### Calculated volume per atom and lattice parameter c for crystals of the CdI2 type

The table below covers 11 crystals of the CdI2 type. The volume per atom and lattice parameter c in it were calculated with CHGNet 0.3.0+D3(BJ), using the chgnet package. Keep in mind that the mean atomic mass comes from the formula, not from the calculations.

| crystal | volume per atom (Å³) | mean atomic mass (u) | c (Å) |
|---|---|---|---|
| HfSe2 | 23.9 | 112.1 | 6.094 |
| BeCl2 | 17.3 | 26.6 | 5.520 |
| MgI2 | 33.2 | 92.7 | 6.677 |
| SnS2 | 22.5 | 60.9 | 5.768 |
| ZrSe2 | 25.1 | 83.1 | 6.243 |
| SnSe2 | 24.6 | 92.2 | 5.804 |
| MgCl2 | 22.3 | 31.7 | 5.786 |
| ZrS2 | 22.8 | 51.8 | 5.988 |
| PtS2 | 17.3 | 86.4 | 4.657 |
| HfS2 | 21.8 | 80.9 | 5.871 |
| SnO2 | 13.6 | 50.2 | 4.557 |

The lattice parameter c spans from 4.557 Å for SnO2 up to 6.677 Å for MgI2. There's a tendency here. Where the volume per atom is larger, the lattice parameter c is usually larger as well. Against the trend, SnS2 has a larger volume per atom than HfS2, 22.5 Å³ against 21.8 Å³, and a lattice parameter c that is smaller, 5.768 Å against 5.871 Å. We can write down one more exception with SnSe2 and ZrS2. The volume per atom is larger for SnSe2, 24.6 Å³ compared with 22.8 Å³ for ZrS2. For lattice parameter c, though, the value of SnSe2, 5.804 Å, is smaller than the value of ZrS2, 5.988 Å. In the series SnO2 4.557 Å, SnS2 5.768 Å, SnSe2 5.804 Å, one element is swapped for the next one down its group, and the lattice parameter c increases at each step.